All values in the table come from PBE calculations in GPAW 26.7.0, and they cover the electron affinity, ionisation energy and surface energy of 9 films that contain niobium.

```
crystal        crystal structure    film  electron affinity (eV)  ionisation energy (eV)  surface energy (J/m²)
NbAlO4(010)                 Cmmm   6.6 Å                   4.181                     7.1                    0.2
TaNbO5(010)               P2_1/m   3.9 Å                   4.020                     6.8                    0.5
NbInO4(001)                 P2/c   7.8 Å                   4.094                     6.6                    1.1
NbNO(110)                 I4_1md   8.4 Å                   4.540                     6.3                    1.2
Nb3N5(001)                  Cmcm  10.3 Å                   3.814                     4.7                    1.3
LiNbS2(11-20)           P6_3/mmc   6.7 Å                   3.924                     4.1                    1.4
NaNbO2(11-20)           P6_3/mmc   4.5 Å                   2.684                     2.7                    1.7
LuNbO4(001)                 P2_1   5.3 Å                   1.522                     3.9                    1.7
NbGaC2(10-10)             P6_3mc   8.9 Å                   3.355                     3.4                    1.7
```

Where the ionisation energy is higher, the surface energy tends to be lower.